For 12 crystals of space group P4/mmm, we report the volume per atom and elastic constant C12 as obtained from calculations with MACE-MPA-0+D3(BJ), run in MACE 0.3.16. No calculation is needed for the mean atomic mass, which is obtained from the composition given by the formula.

```
crystal,volume per atom (Å³),C12 (GPa),mean atomic mass (u)
LaScAl2O6,10.2,147,33
BaTiAl2O6,10.4,156,34
BaHfAl2O6,10.6,174,47
BaZrAl2O6,10.6,155,38
BaSr2Ti4PbO12,12.3,100,45
Ca2TiSnO6,12.4,134,34
Ce3ZrO8,12.8,207,53
LiAgCl2,19.5,34,46
Sr6SnPbO2,26.7,26,88
K2CaH2Br2,27.4,16,40
K2SrH2Br2,31.5,7,47
CsPbBr2Cl,40.1,7,107
```

In the series BaTiAl2O6 156 GPa, BaZrAl2O6 155 GPa, BaHfAl2O6 174 GPa, where only one element changes as it moves down its group, the elastic constant C12 does not change in one direction throughout. Across the table, crystals with a higher elastic constant C12 tend to have a smaller volume per atom, although the trend is not strict. Set against LaScAl2O6, Ce3ZrO8 breaks the pattern: with 207 GPa its elastic constant C12 is higher than the 147 GPa of LaScAl2O6, but with 12.8 Å³ its volume per atom is larger than the 10.2 Å³ of LaScAl2O6. Taken together, the 8 crystals in the table that contain oxygen reach a mean elastic constant C12 of 137 GPa, while the others average 16 GPa.